## The work function, density of states near the Fermi level and maximum atomic spin moment of films with (110) faces from calculation

Each row of the table is one of 13 films with (110) faces. The columns give the work function, density of states near the Fermi level and maximum atomic spin moment. All entries were obtained with r2SCAN in VASP. The geometries come from a prior relaxation with PBEsol.

| crystal | crystal structure | film | work function (eV) | DOS within 0.2 eV of the Fermi level (states/eV per atom) | max. spin moment of an atom (μB) |
|---|---|---|---|---|---|
| Fe(110) | bcc | 11.8 Å | 5.02 | 0.8 | 2.8 |
| FePt(110) | – | 8 Å, Fe at the surface | 4.93 | 0.9 | 3.3 |
| Co3IrRu(110) | I4mm | 3.7 Å | 4.86 | 1.1 | 2.0 |
| FeRh(110) | CsCl type | 8.4 Å | 4.84 | 0.6 | 3.4 |
| AlFe3Co2(110) | P4/mmm | 5.9 Å | 4.76 | 0.7 | 3.1 |
| Ti4Co5Si6(110) | – | 9 Å, Ti at the surface | 4.63 | 0.4 | 0.1 |
| Co2Ni(110) | I4/mmm | 3.4 Å | 4.63 | 0.8 | 2.0 |
| FeNi(110) | – | 9 Å, Fe at the surface | 4.61 | 0.7 | 3.1 |
| FeNiB(110) | Fmmm | 5.3 Å | 4.42 | 0.6 | 3.0 |
| TiVSi4(110) | F222 | 6.0 Å | 4.33 | 0.5 | 1.5 |
| FeCo(110) | Cmme | 9.1 Å | 4.31 | 0.7 | 3.0 |
| NiCu(110) | C2/m | 4.7 Å | 4.24 | 0.8 | 0.8 |
| Ti8Cr4C3O3(110) | – | 7 Å, Cr at the surface | 3.52 | 0.4 | 3.1 |

The largest maximum atomic spin moment in the table belongs to FeRh(110), with 3.4 μB. The smallest belongs to Ti4Co5Si6(110), with 0.1 μB. Sorting the crystals by work function does not put them in any clear order of maximum atomic spin moment. Split the table into the 7 crystals that contain iron and the others. The mean maximum atomic spin moment is 3.1 μB in the first group. It is 1.6 μB in the second.